# Calculated volume per atom and minimum direct gap for crystals that contain fluorine

The table lists volume per atom and minimum direct gap for 10 crystals that contain fluorine, calculated with SCAN in GPAW. The column for mean atomic mass is taken from the formula, not from the calculations.

\begin{tabular}{lrrrr}
\hline
crystal & structure & volume per atom (Å³) & minimum direct gap (eV) & mean atomic mass (u) \\
\hline
LiF & rock salt & 8.071 & 10.068 & 13 \\
AlF3 & ReO3 type & 11.574 & 9.461 & 21 \\
Na3ScF6 & Fm-3m & 14.071 & 6.552 & 23 \\
Na3YF6 & Fm-3m & 15.815 & 6.047 & 27 \\
CsKPdF6 & F-43m & 17.325 & 2.926 & 44 \\
KF & rock salt & 18.393 & 6.948 & 29 \\
Cs2SiF6 & Fm-3m & 19.391 & 8.034 & 45 \\
InF & rock salt & 20.370 & 1.136 & 67 \\
RbF & P6\_3/mmc & 27.270 & 5.445 & 52 \\
RbF & zinc blende & 29.994 & 5.574 & 52 \\
\hline
\end{tabular}

- The mean atomic mass and the minimum direct gap tend to move in opposite directions: a higher mean atomic mass usually comes with a smaller minimum direct gap.
- Compare Cs2SiF6 with Na3YF6. With 45 u, Cs2SiF6 has a higher mean atomic mass than Na3YF6 (27 u), and still its minimum direct gap of 8.034 eV is larger than that of Na3YF6, which is 6.047 eV.
- For the minimum direct gap, the two ends of the table are InF at 1.136 eV and LiF at 10.068 eV.